### Band gaps across a set of crystals that contain tellurium

In the unnamed code, with r2SCAN, the band gaps were calculated for 8 crystals that contain tellurium, and the table reports the results. From the formula alone follows the mean atomic mass, which is therefore not a calculated quantity.

| crystal | structure | band gap (eV) | mean atomic mass (u) |
|---|---|---|---|
| SnTe | P6_3/mmc | 0.51 | 123.16 |
| PbTe | wurtzite | 1.40 | 167.40 |
| BiTe | P4mm | 0.00 | 168.29 |
| MoTe2 | P-6m2 | 1.08 | 117.05 |
| MoTe2 | P2_1/m | 0.00 | 117.05 |
| BiTe | P6_3/mmc | 0.00 | 168.29 |
| SrTe | rock salt | 2.17 | 107.61 |
| TiTe2 | CdI2 type | 0.00 | 101.02 |

The band gap gives no clear indication of the mean atomic mass here.